# Crystals that contain tellurium compared by band gap, mean nearest-neighbour distance and density

The rows hold 17 crystals that contain tellurium. Their band gap, mean nearest-neighbour distance and density are calculated values, obtained with r2SCAN in VASP.

```
crystal      structure  band gap (eV)  mean nearest-neighbour distance (Å)  density (g/cm³)
BaTeF6            Fdd2          5.921                               2.1181            4.932
Mg2TeS           P-4m2          2.185                               2.5638            3.126
Mg2Zn2Te3Se       Fmm2          2.042                               2.5833            4.541
In6Te2SeS12       I4/m          1.811                               2.5205            4.278
MgZn2HgTe4       P-4m2          1.213                               2.7008            5.711
Cd8TeSe4S3        P3m1          1.171                               2.6037            5.280
MgPb2Te2Se      I4/mmm          1.008                               2.8668            6.847
Pb8Te6SeS          P-1          0.983                               3.1427            7.958
Cd12TeSe2S9       P31m          0.942                               2.5675            4.974
Pb3TeSe2          C2/m          0.779                               3.1042            8.036
Ge2SnTe2Se        P3m1          0.582                               2.8209            5.875
Ga3AgAs2Te2      P-4m2          0.243                               2.5537            5.652
KGa2AuTe4          I-4          0.000                               2.7374            5.554
Al3Te4           Fd-3m          0.000                               2.7070            4.992
Cd3SnTe4        P4/mmm          0.000                               3.0307            6.892
GaAgTe2        P-42_1m          0.000                               2.8090            6.797
CdHgTeSe            Pm          0.000                               2.7215            6.681
```

Density and mean nearest-neighbour distance go together, as a rule. A higher density mostly comes with a larger mean nearest-neighbour distance. Compare BaTeF6 with Mg2TeS. The density is 4.932 g/cm³ for BaTeF6 and 3.126 g/cm³ for Mg2TeS. The mean nearest-neighbour distance is 2.1181 Å and 2.5638 Å. So BaTeF6 has the higher density and yet the smaller mean nearest-neighbour distance. A further exception: Ga3AgAs2Te2 has a higher density than Mg2Zn2Te3Se (5.652 g/cm³ vs. 4.541 g/cm³), but its mean nearest-neighbour distance is smaller (2.5537 Å vs. 2.5833 Å). Compare BaTeF6 (density 4.932 g/cm³, mean nearest-neighbour distance 2.1181 Å) with Al3Te4 (density 4.992 g/cm³, mean nearest-neighbour distance 2.7070 Å). The density is nearly equal, the mean nearest-neighbour distance is not.